### Poisson's ratio and elastic constant C44 of crystals that contain samarium

The following table covers 10 crystals that contain samarium and gives their Poisson's ratio and elastic constant C44 as calculated with MACE-MPA-0 in MACE.

\begin{tabular}{lrrr}
\hline
crystal & structure & Poisson's ratio & C44 (GPa) \\
\hline
SmYCuO4 & I4mm & 0.33 & 27.63 \\
SmCuBiO4 & I4mm & 0.29 & 33.68 \\
SmFeNiSn2 & I-4m2 & 0.42 & 5.53 \\
SmGd & NiAs type & 0.25 & 22.33 \\
PaBa2SmO6 & Fm-3m & 0.29 & 48.79 \\
SmY & NiAs type & 0.24 & 23.57 \\
SmTiSO2 & P4/mmm & 0.34 & 24.79 \\
LaSmCuO4 & I4mm & 0.31 & 36.08 \\
SmGa2FeNi & I-4m2 & 0.35 & 20.55 \\
LaSm & R-3m & 0.23 & 17.08 \\
\hline
\end{tabular}

In this set the elastic constant C44 does not follow the Poisson's ratio in any clear way.